Here we report the maximum zone-centre phonon frequency without LO shift, density, refractive index and effective hole mass for 9 crystals that contain lead, all calculated with PBEsol using VASP.

| crystal | structure | max. phonon at Γ, no LO shift (cm⁻¹) | density (g/cm³) | long-wavelength refractive index | hole mass (mₑ) |
|---|---|---|---|---|---|
| CaLi2PbO4 | I-42m | 535 | 5.505 | 2.158 | 3.29 |
| MoPbO4 | I4_1/a | 860 | 6.917 | 2.346 | 1.31 |
| PbBr2 | rutile | 149 | 5.431 | 2.282 | 0.99 |
| Zr2HfPb3O9 | P3m1 | 783 | 8.671 | 2.448 | 0.85 |
| Ta2PbO6 | P-31m | 751 | 8.522 | 2.281 | 0.65 |
| SrTi2PbO6 | Amm2 | 720 | 6.688 | 2.603 | 0.62 |
| ZrTiPb2O6 | Fm-3m | 820 | 8.251 | 2.765 | 0.44 |
| PbTiO3 | cubic perovskite | 487 | 8.346 | 2.939 | 0.41 |
| MgPbS2 | Pmmn | 272 | 5.645 | 3.100 | 0.39 |

MgPbS2 shows the smallest effective hole mass (0.39 mₑ), while CaLi2PbO4 shows the largest (3.29 mₑ). As a rule, though not without exceptions, the effective hole mass is smaller where the refractive index is higher. The tendency does not hold for MoPbO4 and Ta2PbO6. Although MoPbO4 has a higher refractive index (2.346, against 2.281 for Ta2PbO6), its effective hole mass of 1.31 mₑ is larger than the 0.65 mₑ of Ta2PbO6.